**Mean nearest-neighbour distance, minimum direct gap and surface energy of films that contain cadmium, calculated values**

Using PBE+D3 in SIESTA 5.4.2, we calculated the mean nearest-neighbour distance, minimum direct gap and surface energy of 9 films that contain cadmium, which the table below summarizes.

\begin{tabular}{lrrrrr}
\hline
crystal & crystal structure & film & mean nearest-neighbour distance (Å) & minimum direct gap (eV) & surface energy (J/m²) \\
\hline
CdSO4(100) & Pmn2\_1 & 13.2 Å & 1.6369 & 3.048 & 0.64 \\
CdO(110) & zinc blende & 14.6 Å & 2.1905 & 0.415 & 1.10 \\
MgZn3CdSe5(11-20) & R3m & 4.1 Å & 2.4609 & 2.696 & 0.50 \\
Cd4SeS3(010) & Cm & 4.2 Å & 2.5054 & 2.522 & 0.48 \\
CdS(110) & zinc blende & 8.2 Å & 2.5068 & 1.860 & 0.60 \\
CdHgSeS(11-20) & R3m & 4.2 Å & 2.5429 & 1.779 & 0.39 \\
ZnCdTeSe(11-20) & R3m & 8.6 Å & 2.5600 & 1.637 & 0.44 \\
Cd2PI(11-20) & R3m & 4.3 Å & 2.5843 & 2.508 & 0.35 \\
CdHgTeS(11-20) & R3m & 6.6 Å & 2.6121 & 1.223 & 0.38 \\
\hline
\end{tabular}

Values of the mean nearest-neighbour distance lie between 1.6369 Å, for CdSO4(100), and 2.6121 Å, for CdHgTeS(11-20). Where the surface energy is higher, the mean nearest-neighbour distance is usually smaller. The trend does not hold for CdO(110) and CdSO4(100). Although the surface energy of CdO(110) is higher (1.10 J/m² compared with 0.64 J/m²), its mean nearest-neighbour distance is larger, at 2.1905 Å against 1.6369 Å.